With SevenNet, the volume per atom and density were computed at the SevenNet-l3i5 level for 13 crystals of three elements, which are collected in the following table. No calculation is required for the mean atomic mass, which is fixed by the formula.

| crystal | structure | volume per atom (Å³) | mean atomic mass (u) | density (g/cm³) |
|---|---|---|---|---|
| In2BiN | P4/nmm | 22.7 | 113 | 8.27 |
| ZrHfN | Pmn2_1 | 16.0 | 95 | 9.83 |
| FeCo2Pt | Cm | 12.3 | 92 | 12.41 |
| Ca2InGe | Fmmm | 26.2 | 67 | 4.24 |
| YVSi2 | Pmc2_1 | 17.9 | 49 | 4.54 |
| Zn2CdO3 | Cmc2_1 | 13.8 | 49 | 5.84 |
| Ti3TaSi8 | Cm | 14.6 | 46 | 5.20 |
| Na3AuO3 | P4_2/mnm | 15.0 | 45 | 4.96 |
| Al6Ni5Cu | Cmmm | 12.2 | 43 | 5.90 |
| HfSi3O8 | C2 | 18.4 | 33 | 2.94 |
| ScAlO3 | C2/c | 9.7 | 24 | 4.11 |
| Si3GeO8 | P2/m | 8.4 | 24 | 4.69 |
| TiSiO4 | Pnc2 | 9.1 | 23 | 4.26 |

The mean atomic mass and the volume per atom largely increase together: the larger the volume per atom, the higher the mean atomic mass in most cases. An exception to this tendency is HfSi3O8: its volume per atom is larger than that of FeCo2Pt (18.4 Å³ against 12.3 Å³), yet its mean atomic mass is lower (33 u against 92 u). At the upper end of the range of volume per atom lies Ca2InGe with 26.2 Å³. At the lower end lies Si3GeO8 with 8.4 Å³. Of the crystals listed, 6 contain oxygen. Their mean volume per atom is 12.4 Å³, against 17.4 Å³ for the remaining entries. A similar volume per atom does not imply a similar mean atomic mass, as seen for FeCo2Pt (12.3 Å³, 92 u) and Al6Ni5Cu (12.2 Å³, 43 u).